## The density and mean nearest-neighbour distance of crystals of space group P6_3/mmc

The following table contains the density and mean nearest-neighbour distance of 21 crystals of space group P6_3/mmc. These values were obtained by calculation with SevenNet-l3i5, run in SevenNet 0.13.0. The column of mean atomic mass followed from the formula alone and was not part of the calculated results.

| crystal | density (g/cm³) | mean nearest-neighbour distance (Å) | mean atomic mass (u) |
|---|---|---|---|
| CsMgI3 | 4.050 | 3.2014 | 107.6 |
| SrAuBi | 8.787 | 3.1005 | 164.5 |
| ScCd3 | 7.275 | 3.0698 | 95.5 |
| LaInPd2 | 8.631 | 2.8872 | 116.6 |
| AlAu2 | 13.634 | 2.7063 | 140.3 |
| CsYO2 | 5.558 | 2.5368 | 63.5 |
| InNi2 | 9.163 | 2.5308 | 77.4 |
| Ni2Pd | 9.786 | 2.4455 | 74.6 |
| Ti2InC | 6.061 | 2.3584 | 55.6 |
| VMn2 | 7.668 | 2.3563 | 53.6 |
| LiNi2Si | 5.194 | 2.3510 | 38.1 |
| Ti2GeC | 5.567 | 2.2830 | 45.1 |
| V2InC | 7.047 | 2.2615 | 57.2 |
| BaZrO3 | 5.746 | 2.2592 | 55.3 |
| GaCuS2 | 4.121 | 2.2281 | 49.3 |
| Mo3SiC2 | 7.772 | 2.2200 | 56.7 |
| Ti3SiC2 | 4.477 | 2.2110 | 32.6 |
| NaBiO2 | 5.651 | 2.2062 | 66.0 |
| ScZn4InO7 | 5.295 | 2.0100 | 41.0 |
| AlAuO2 | 9.215 | 1.9922 | 64.0 |
| LiAlO2 | 2.750 | 1.8101 | 16.5 |

The density and the mean atomic mass generally rose together: a higher density mostly went with a higher mean atomic mass. This tendency did not hold for VMn2 and CsMgI3. Although VMn2 had the higher density (7.668 g/cm³ against 4.050 g/cm³), its mean atomic mass of 53.6 u was lower than the 107.6 u of CsMgI3.

The heavier atoms of CsMgI3 did not make it denser than VMn2, because its volume per atom of 44.11 Å³ exceeded the 11.61 Å³ of VMn2 by enough to outweigh the extra mass. No crystal in the table exceeded AlAu2 in density (13.634 g/cm³), and none fell below LiAlO2 (2.750 g/cm³).